Films that contain oxygen: surface energy and mean nearest-neighbour distance

The table lists surface energy and mean nearest-neighbour distance for 11 films that contain oxygen. All values were calculated with MACE-MPA-0 in MACE 0.3.16.

\begin{tabular}{lrrrr}
\hline
crystal & crystal structure & film & surface energy (J/m²) & mean nearest-neighbour distance (Å) \\
\hline
MgO(110) & rock salt & 6.0 Å & 2.023 & 2.0175 \\
CdO(110) & zinc blende & 14.6 Å & 0.712 & 2.1950 \\
MgZn2O3(11-20) & P3m1 & 8.2 Å & 1.077 & 1.9465 \\
Zn3SO2(100) & Imm2 & 5.2 Å & 0.607 & 1.9877 \\
Sr4As2O(100) & I4/mmm & 12.2 Å & 0.602 & 2.7458 \\
Mg3ZnO4(11-20) & R-3m & 4.5 Å & 1.939 & 2.0690 \\
MgZn3Cd2O6(100) & C2 & 10.1 Å & 0.787 & 1.9957 \\
MgAs2O6(100) & P4\_2/mnm & 8.9 Å & 0.472 & 1.8413 \\
Ag2PdO2(010) & Immm & 6.8 Å & 0.676 & 2.1324 \\
Al2O3(001) & C2/m & 11.0 Å & 1.348 & 1.7807 \\
TiO2(100) & rutile & 7.0 Å & 0.660 & 1.8887 \\
\hline
\end{tabular}

No clear link between mean nearest-neighbour distance and surface energy appears here.